Calculations with PBEsol in the unnamed code give the density, formation energy and mean nearest-neighbour distance for each of the 13 crystals that contain hafnium in the table. The calculations say nothing about whether all of these crystals can be made. Some of them have so far only been described on paper.

| crystal | density (g/cm³) | formation energy (eV/atom) | mean nearest-neighbour distance (Å) |
|---|---|---|---|
| Ca3Zr2HfN6 (C2/m) | 6.06 | -1.68 | 2.289 |
| ZrHfMo2O8 (C222) | 6.11 | -2.56 | 2.020 |
| KScHf2O6 (Amm2) | 6.52 | -3.14 | 2.081 |
| Zr4HfO10 (Immm) | 7.21 | -3.48 | 2.188 |
| BaHfAl2O6 (P4/mmm) | 7.47 | -2.95 | 1.991 |
| ZrHf2SiO8 (Amm2) | 7.83 | -3.14 | 1.906 |
| Hf2SiSnO8 (Cmm2) | 7.84 | -2.78 | 1.916 |
| Hf3AsPS3 (P-6) | 7.96 | -1.18 | 2.541 |
| HfTi2Te3 (P-62c) | 8.54 | -0.71 | 2.788 |
| Hf2In5 (P4/mbm) | 9.76 | -0.21 | 3.025 |
| HfMoSi (Ima2) | 10.45 | -0.59 | 2.596 |
| HfNbC2 (P4/mmm) | 10.60 | -0.82 | 2.258 |
| ZrHf3Mn8 (P3m1) | 10.89 | -0.28 | 2.536 |

There is a general trend in the table. When the formation energy is higher, the density is in most cases higher as well. Not every pair follows the tendency. Ca3Zr2HfN6 has the higher formation energy (-1.68 eV/atom, compared with -3.14 eV/atom for ZrHf2SiO8), yet its density is lower (6.06 g/cm³, compared with 7.83 g/cm³). A mean density of 7.16 g/cm³ is found for the 6 crystals that contain oxygen, against 9.18 g/cm³ for the remaining ones. With 10.89 g/cm³, the density of ZrHf3Mn8 is the highest in the table. The density of Ca3Zr2HfN6, 6.06 g/cm³, is the lowest.